# Computed elastic constant C44, elastic constant C12 and formation energy for crystals that contain silver

Using UPET 0.3.1 at the PET-MAD-S 1.6 level, I obtained the elastic constant C44, elastic constant C12 and formation energy for 14 crystals that contain silver, as tabulated below.

| crystal | C44 (GPa) | C12 (GPa) | formation energy (eV/atom) |
|---|---|---|---|
| K5AgTe3 (P-62m) | 0.7 | 17.3 | -0.9775 |
| InAg7 (Fm-3m) | 39.3 | 69.0 | -0.0030 |
| Ag3Au2 (R-3m) | 24.1 | 88.7 | -0.0399 |
| CuAgSn (I4/mmm) | 6.2 | 49.2 | 0.0934 |
| MgAg2GeTe4 (I-4) | 18.3 | 37.8 | -0.3437 |
| AlGaAg2Te4 (P3m1) | 7.7 | 37.7 | -0.2879 |
| CdAg (CsCl type) | 43.8 | 74.2 | -0.0677 |
| Zn2AlAgSe4 (I-42m) | 31.2 | 48.5 | -0.7954 |
| NaAgAs (P6_3/mmc) | 20.1 | 39.3 | -0.2073 |
| InAg3 (Fm-3m) | 52.3 | 75.7 | -0.0191 |
| Cs2AgAsCl6 (P4/mmm) | 10.8 | 23.8 | -1.3905 |
| Li7Ag2N3 (R-3m) | 23.4 | 36.2 | -0.3026 |
| InAgS2 (I-42d) | 13.5 | 51.8 | -0.5923 |
| Li5AgCl6 (P-3m1) | 18.5 | 21.5 | -1.8394 |

Crystals with a higher formation energy tend to have a higher elastic constant C12 as well. Compare CuAgSn and Ag3Au2. The formation energy of CuAgSn is higher (0.0934 eV/atom against -0.0399 eV/atom), but its elastic constant C12 is lower (49.2 GPa against 88.7 GPa), contrary to the tendency. CuAgSn shows the highest formation energy in the table, 0.0934 eV/atom, while Li5AgCl6 shows the lowest, -1.8394 eV/atom.